Table of calculated mean nearest-neighbour distance, heat capacity at 300 K and c-axis thermal expansion coefficient at 300 K: crystals of space group R-3

Using UPET with PET-OMAD-S, we calculated the mean nearest-neighbour distance, heat capacity at 300 K and c-axis thermal expansion coefficient at 300 K of 8 crystals of space group R-3. The table summarizes the values.

| crystal | mean nearest-neighbour distance (Å) | isobaric heat capacity at 300 K (J/(K·mol of atoms)) | c-axis thermal expansion coefficient at 300 K (×10⁻⁶/K) |
|---|---|---|---|
| AlInF6 | 1.848 | 20.3 | 4.1 |
| ZnSiO3 | 1.817 | 17.1 | 13.7 |
| MgSiO3 | 1.818 | 16.2 | 8.0 |
| GaInF6 | 1.922 | 21.3 | -2.7 |
| LiNbO3 | 1.935 | 19.8 | 40.5 |
| CaMgSi2O6 | 1.853 | 16.9 | 19.7 |
| CaMgGe2O6 | 1.940 | 18.5 | 4.7 |
| AlGaF6 | 1.825 | 20.0 | -2.0 |

The c-axis thermal expansion coefficient at 300 K and the heat capacity at 300 K mostly move in opposite directions. A crystal with a larger c-axis thermal expansion coefficient at 300 K usually has a lower heat capacity at 300 K. Comparing LiNbO3 with MgSiO3 shows an exception. The c-axis thermal expansion coefficient at 300 K of LiNbO3 is larger (40.5 ×10⁻⁶/K against 8.0 ×10⁻⁶/K), while its heat capacity at 300 K is higher (19.8 J/(K·mol of atoms) against 16.2 J/(K·mol of atoms)).